For 14 boron-doped crystals that contain carbon, change in volume per atom and distance to the site's neighbours were calculated with SevenNet-0, using SevenNet. The table gives the results.

| crystal | crystal structure | defect | change in volume (%) | mean distance to neighbours (Å) |
|---|---|---|---|---|
| Hf5C2N3 | R-3m | B-doped, cell of 30 atoms | 1.173 | 2.3526 |
| Zr2Hf2CN3 | R3m | B-doped, cell of 32 atoms | 1.145 | 2.3434 |
| HfTiC2 | P4/mmm | B-doped, cell of 32 atoms | 0.680 | 2.3192 |
| Hf3CN2 | P2/m | B-doped, cell of 24 atoms | 1.646 | 2.3171 |
| HfTa2Nb2C5 | R3m | B-doped, cell of 30 atoms | 0.667 | 2.3028 |
| Nb4C3 | R-3m | B-doped, cell of 28 atoms | 0.729 | 2.2839 |
| ScTaCO | P-6m2 | B-doped, cell of 32 atoms | 1.093 | 2.2687 |
| SiSn5C6 | P31m | B-doped, cell of 36 atoms | 0.539 | 2.2356 |
| TiTaCN | R3m | B-doped, cell of 28 atoms | 0.768 | 2.2076 |
| Ti4CN3 | R-3m | B-doped, cell of 32 atoms | 0.331 | 2.1479 |
| Si4SnC5 | P3m1 | B-doped, cell of 30 atoms | 0.920 | 2.0463 |
| SiC | I-4m2 | B-doped, +1% biaxial strain in the (001) plane, cell of 32 atoms | 1.124 | 2.0166 |
| C | diamond | B-doped, cell of 32 atoms | 0.882 | 1.5913 |
| Na2PdC2 | P-3m1 | B-doped, cell of 30 atoms | 1.097 | 1.3921 |

Sorting by change in volume per atom does not bring out any clear order in distance to the site's neighbours. Averaged over the 5 crystals that contain hafnium, the distance to the site's neighbours comes to 2.3270 Å. Over the others it comes to 2.0211 Å. B-doped Hf5C2N3 has the largest distance to the site's neighbours in the table, 2.3526 Å. B-doped Na2PdC2 has the smallest, 1.3921 Å. The change in volume per atom of B-doped ScTaCO (1.093 %) hardly differs from that of B-doped Na2PdC2 (1.097 %). Their distance to the site's neighbours, at 2.2687 Å and 1.3921 Å, differs a good deal.